This table collects calculated lattice parameter c, elastic constant C33, volume per atom and effective electron mass for 6 crystals with the wurtzite structure, obtained with LDA in SIESTA.

```json
[
  {"crystal": "BN", "c (Å)": 4.187, "C33 (GPa)": 1109, "volume per atom (Å³)": 5.82, "electron mass (mₑ)": 0.41},
  {"crystal": "AlN", "c (Å)": 4.951, "C33 (GPa)": 378, "volume per atom (Å³)": 10.22, "electron mass (mₑ)": 0.41},
  {"crystal": "GaN", "c (Å)": 5.163, "C33 (GPa)": 406, "volume per atom (Å³)": 11.20, "electron mass (mₑ)": 0.19},
  {"crystal": "GaP", "c (Å)": 6.301, "C33 (GPa)": 195, "volume per atom (Å³)": 19.89, "electron mass (mₑ)": 0.17},
  {"crystal": "MgTe", "c (Å)": 7.373, "C33 (GPa)": 60, "volume per atom (Å³)": 32.92, "electron mass (mₑ)": 0.16},
  {"crystal": "GaAs", "c (Å)": 6.546, "C33 (GPa)": 160, "volume per atom (Å³)": 22.37, "electron mass (mₑ)": 0.03}
]
```

Crystals with a higher elastic constant C33 mostly have a smaller lattice parameter c. An exception is GaN, whose elastic constant C33 of 406 GPa is higher than that of AlN (378 GPa), while its lattice parameter c, 5.163 Å, is larger than that of AlN, 4.951 Å. The series GaN 406 GPa, GaP 195 GPa, GaAs 160 GPa differs in only one element, taken further down the same group each time, and the elastic constant C33 decreases throughout.